The table lists the calculated elastic constant C11, elastic constant C33 and band gap of 8 crystals that contain hafnium, obtained at the WC level with SIESTA.

```
crystal   structure  C11 (GPa)  C33 (GPa)  band gap (eV)
CsKHfF6        P3m1      46.78      37.76           7.45
CsHfTlF6       P3m1      45.59      43.10           5.85
Li2HfF6       P-31m     104.45     117.11           7.57
HfCdN2     I4_1/amd     347.02     210.35           0.66
HfO2       P4_2/nmc     398.28     332.87           4.55
HfO2         rutile     284.31     485.13           3.82
HfO2       P4_2/mnm     286.61     488.53           3.82
HfN         WC type     474.89     676.03           0.00
```

Crystals with a higher elastic constant C33 mostly had a higher elastic constant C11 as well. A counterexample came from HfO2 (rutile) and HfCdN2: with 485.13 GPa the elastic constant C33 of HfO2 (rutile) was higher than the 210.35 GPa of HfCdN2, but its elastic constant C11 of 284.31 GPa was lower than 347.02 GPa. Averaged over the 3 crystals that contain fluorine, the elastic constant C33 came to 65.99 GPa. For the others it was 438.58 GPa.